Here you will find 12 crystals that contain calcium together with their mean nearest-neighbour distance, formation energy, density and effective hole mass. Every value comes from a PBEsol calculation run in GPAW 26.7.0.

```
crystal	mean nearest-neighbour distance (Å)	formation energy (eV/atom)	density (g/cm³)	hole mass (mₑ)
CaAg2S2 (P-3m1)	2.6365	-0.8992	5.3	0.357
Ba2CaWS6 (I4/m)	2.5555	-1.4340	4.7	0.374
Ca3AsCl3 (Pm-3m)	2.8445	-2.0548	2.7	0.382
CaCu2S2 (P-3m1)	2.4357	-0.9957	4.6	0.387
CaAlPO (P6_3mc)	2.0560	-1.9344	2.7	0.407
SrCaO2 (R-3m)	2.4558	-2.8830	4.4	0.829
CaTe2 (Pa-3)	2.8901	-0.9755	4.7	0.841
CaHfAl2O6 (R32)	1.9353	-3.1126	6.2	0.909
NaCaLaBr6 (P312)	2.9027	-2.0299	3.8	1.076
BaCaMgTeO6 (F-43m)	2.1120	-2.3410	5.6	1.110
BaCaTi2O6 (P4mm)	2.0638	-3.1727	5.1	1.372
CaZn3F8 (Pm-3m)	2.1948	-2.5798	4.9	2.148
```

The largest effective hole mass in this set belongs to CaZn3F8 (2.148 mₑ). The smallest belongs to CaAg2S2 (0.357 mₑ). As a rule of thumb for this set, the higher the formation energy, the smaller the effective hole mass, with some exceptions. One exception is CaTe2. Its formation energy is higher than that of Ca3AsCl3 (-0.9755 eV/atom against -2.0548 eV/atom), yet its effective hole mass is larger (0.841 mₑ against 0.382 mₑ). Averaged over the 3 crystals that contain sulfur, the effective hole mass is 0.373 mₑ. For the remaining crystals it is 1.008 mₑ.